**Volume per atom and density of crystals that contain nitrogen**

Below are the volume per atom and density of 15 crystals that contain nitrogen. We calculated them with optB86b-vdW, using VASP 6.6.1. One column is different: the mean atomic mass is taken from the formula, not from the calculations.

```
crystal           volume per atom (Å³)  density (g/cm³)  mean atomic mass (u)
TiN (rock salt)                  9.477             5.42                 30.94
Ti3C2N (P-3m1)                   9.877             5.09                 30.27
Ti5C2N3 (P-6m2)                 10.100             5.02                 30.54
Ta2VN3 (R32)                    10.136            12.42                 75.81
HfTi2TaN4 (Pmm2)                10.318            10.28                 63.90
NbMo2CN2 (P3m1)                 10.451             8.60                 54.14
NbW2CN2 (P3m1)                  10.556            13.13                 83.44
Sc3AlN4 (R-3m)                  10.605             4.26                 27.23
AlB3N4 (P-6m2)                  10.675             2.24                 14.43
ZrW2N3 (I4/mmm)                 10.734            12.92                 83.49
TaNb4N5 (C2/m)                  10.941             9.45                 62.26
Nb5C2N3 (P-6m2)                 11.246             7.83                 53.06
B3As2N (P3m1)                   11.335             4.79                 32.71
HfN (rock salt)                 11.509            13.89                 96.25
Zr2Hf2CN3 (C2/m)                11.992            10.27                 74.18
```

The density ranges from 2.24 g/cm³ for AlB3N4 to 13.89 g/cm³ for HfN. On the whole, a crystal with a higher density also has a higher mean atomic mass. This is a tendency, not a law.

Compare Ti3C2N and B3As2N. Ti3C2N has the higher density, 5.09 g/cm³ against 4.79 g/cm³. But its mean atomic mass, 30.27 u, is lower than the 32.71 u of B3As2N. B3As2N is the less dense crystal, though its atoms are heavier. That comes down to volume. Each atom occupies 11.335 Å³ in B3As2N and 9.877 Å³ in Ti3C2N. Mass divided by volume per atom gives the density. Split the table in two. The 3 crystals that contain hafnium have a mean density of 11.48 g/cm³. The others have a mean of 7.60 g/cm³.